**Volume per atom, transverse speed of sound and Poisson's ratio of crystals that contain silicon**

For this exercise we computed the volume per atom, transverse speed of sound and Poisson's ratio of 11 crystals that contain silicon with PET-OMat-S, using UPET, and collected the results in the following table.

| crystal | structure | volume per atom (Å³) | transverse speed of sound (km/s) | Poisson's ratio |
|---|---|---|---|---|
| SiGe | Pm | 22.0 | 3.7 | 0.21 |
| Al8Si3C3 | C2/m | 15.8 | 3.6 | 0.34 |
| ZrSiC2 | P6_3mc | 13.6 | 3.5 | 0.34 |
| Hf2TiSi6 | C222 | 15.6 | 3.5 | 0.25 |
| LaPrAl2Si2 | Imm2 | 22.5 | 3.3 | 0.23 |
| Ru2SiGe | P2_1 | 14.0 | 3.0 | 0.31 |
| MgSiAs2 | Pna2_1 | 24.2 | 2.8 | 0.29 |
| Ni6Si5Ge | Pmm2 | 11.8 | 2.8 | 0.36 |
| Pd3PtSi2Ge2 | Cmc2_1 | 15.9 | 2.3 | 0.34 |
| Ir2SiGe | P2_1 | 14.3 | 2.2 | 0.36 |
| Ni3PtSiGe | P3m1 | 12.3 | 2.1 | 0.38 |

On the whole, the volume per atom falls as the Poisson's ratio rises: where the Poisson's ratio is higher, the volume per atom is usually smaller. You can see an exception in Al8Si3C3 and Ru2SiGe: Al8Si3C3 has the higher Poisson's ratio of the two, 0.34 compared with 0.31, and still its volume per atom (15.8 Å³) is larger than that of Ru2SiGe (14.0 Å³). The Poisson's ratio is highest for Ni3PtSiGe, at 0.38, and lowest for SiGe, at 0.21.